Calculated values: minimum direct gap, electron affinity and ionisation energy of films that contain potassium

For 13 films that contain potassium, the table gives the minimum direct gap, electron affinity and ionisation energy as calculated with HSE06@PBE in GPAW. Before the calculations, each structure was relaxed with PBE.

```
crystal         crystal structure                    film  minimum direct gap (eV)  electron affinity (eV)  ionisation energy (eV)
KSbS2(001)                   C2/c                   5.9 Å                     2.21                    3.17                   5.380
KAlF4(100)                  I-4m2                  18.3 Å                     8.30                    2.46                  10.740
K3GaP2(110)                  C2/c                  21.8 Å                     1.82                    2.22                   3.976
RbKGeF6(11-20)               P3m1                  11.7 Å                     7.60                    2.11                   9.711
KBiS2(11-20)                 R-3m                   4.2 Å                     3.15                    1.99                   5.080
KYS2(11-20)                  R-3m                   8.1 Å                     3.68                    1.72                   5.401
KBrO3(11-20)                  R3m                   6.0 Å                     6.44                    1.64                   7.927
KNaSe(001)                   Pnma                   8.8 Å                     2.57                    1.41                   3.981
KBr(001)                rock salt                  10.1 Å                     5.36                    1.39                   6.751
CsKO(11-20)                     –   8 Å, K at the surface                     1.73                    1.29                   2.997
KCl(110)                CsCl type                   8.1 Å                     5.36                    1.18                   6.537
RbKY2F8(11-20)                  –  8 Å, Rb at the surface                     8.43                    0.91                   9.324
CsKF2(110)                 P4/mmm                   5.8 Å                     6.16                    0.71                   6.865
```

The minimum direct gap ranges from 1.73 eV for CsKO(11-20) to 8.43 eV for RbKY2F8(11-20). As a tendency, a higher ionisation energy is found together with a larger minimum direct gap. Compared with KSbS2(001), KBiS2(11-20) has the larger minimum direct gap (3.15 eV against 2.21 eV), yet its ionisation energy is lower, at 5.080 eV against 5.380 eV. The mean minimum direct gap is 7.62 eV for the 4 crystals that contain fluorine and 3.59 eV for the others.